## Distance to the site's neighbours and maximum atomic spin moment for point defects in crystals that contain zirconium, as calculated

The table below lists the distance to the site's neighbours and maximum atomic spin moment of 10 point defects in crystals that contain zirconium, all calculated with PBEsol in Quantum ESPRESSO.

| crystal | crystal structure | defect | mean distance to neighbours (Å) | max. spin moment of an atom (μB) |
|---|---|---|---|---|
| BaZrO3 | I4/mcm | 8.33% N | 2.1429 | 0.58 |
| ZrVF6 | Fm-3m | Ta-doped, cell of 32 atoms | 1.9929 | 2.06 |
| ZrHfTi2O8 | Cmm2 | 6.25% P | 2.4489 | 0.32 |
| ZrTiPb2O6 | Amm2 | 16.7% N | 2.1335 | 0.56 |
| ZrN | rock salt | 6.25% V | 2.2232 | 1.01 |
| Ba2ZrTiO6 | P4mm | N-doped, cell of 40 atoms | 1.9021 | 0.50 |
| ZrHfO4 | P-4m2 | 6.25% N, −1% biaxial strain in the (001) plane | 2.0943 | 0.48 |
| ZrMnF6 | Fm-3m | In-doped, cell of 32 atoms | 2.0992 | 3.99 |
| ZrO2 | P2_1/c | N-doped, cell of 24 atoms | 2.1328 | 0.57 |
| ZrCrO3 | Pnma | 8.33% N | 2.0354 | 2.75 |

Of all the crystals in the table, ZrHfTi2O8 with 6.25% P has the largest distance to the site's neighbours, 2.4489 Å, and N-doped Ba2ZrTiO6 the smallest, 1.9021 Å. The maximum atomic spin moment and the distance to the site's neighbours do not appear to be related in any clear way here.